## Change in volume per atom and distance to the site's neighbours of selenium-doped crystals

Let's look at 11 selenium-doped crystals. We use UPET with PET-OMat-S to calculate their change in volume per atom and distance to the site's neighbours, and the table sums them up.

| crystal | crystal structure | defect | change in volume (%) | mean distance to neighbours (Å) |
|---|---|---|---|---|
| CuAgAs2Te2 | Pmn2_1 | Se-doped, cell of 24 atoms | -1.48 | 2.59 |
| Mg2Cd3Te5 | R3m | Se-doped, cell of 30 atoms | -1.29 | 2.72 |
| YBe2BrN2 | P-6m2 | Se-doped, cell of 24 atoms | -1.00 | 2.25 |
| Pt3Te4 | R-3m | Se-doped, cell of 28 atoms | -0.80 | 2.61 |
| AlAs | zinc blende | Se-doped, cell of 32 atoms | 0.23 | 2.57 |
| FeP | Pnma | Se-doped, +4.5% biaxial strain in the (001) plane, cell of 32 atoms | 0.33 | 2.40 |
| Ga5As3P2 | R3m | Se-doped, cell of 30 atoms | 0.81 | 2.58 |
| Zr3HfSi4S4 | I4mm | Se-doped, cell of 24 atoms | 1.11 | 2.75 |
| Sn2Pb3S5 | C2/m | Se-doped, cell of 30 atoms | 1.14 | 3.04 |
| Ga2SbAs | R3m | Se-doped, cell of 28 atoms | 1.17 | 2.67 |
| YVO4 | I4_1/a | Se-doped, cell of 24 atoms | 5.94 | 2.35 |

Knowing the distance to the site's neighbours of a crystal here tells us little about its change in volume per atom. Of all these crystals, Se-doped YBe2BrN2 shows the smallest distance to the site's neighbours at 2.25 Å, while Se-doped Sn2Pb3S5 reaches 3.04 Å, the largest distance to the site's neighbours here.